## Calculated work function and net spin moment per atom, films that contain antimony

Runs in VASP with r2SCAN gave the work function and net spin moment per atom of the 6 films that contain antimony listed in the table. The calculations started from structures already relaxed with PBEsol.

```
crystal         crystal structure                    film  work function (eV)  net moment per atom (μB)
Mn3Sb2P(10-10)                  –  10 Å, P at the surface               4.720                      1.77
Cr2SbTe(11-20)              P-6m2                   6.0 Å               4.493                      1.76
MnSb(11-20)             NiAs type                   4.0 Å               4.561                      1.69
CrSb2(101)                 I4/mcm                   4.2 Å               4.023                      1.30
MnNi2Sb(110)              Heusler                   8.4 Å               4.381                      1.13
FeSb2(001)                   Pnnm                   4.7 Å               4.116                      0.65
```

Crystals with a larger work function mostly had a larger net spin moment per atom as well. One case ran the other way: MnSb(11-20), with the larger work function (4.561 eV against 4.493 eV for Cr2SbTe(11-20)), had a net spin moment per atom of 1.69 μB, smaller than the 1.76 μB of Cr2SbTe(11-20). At the top of the range for work function stood Mn3Sb2P(10-10) with 4.720 eV, and at the bottom stood CrSb2(101) with 4.023 eV.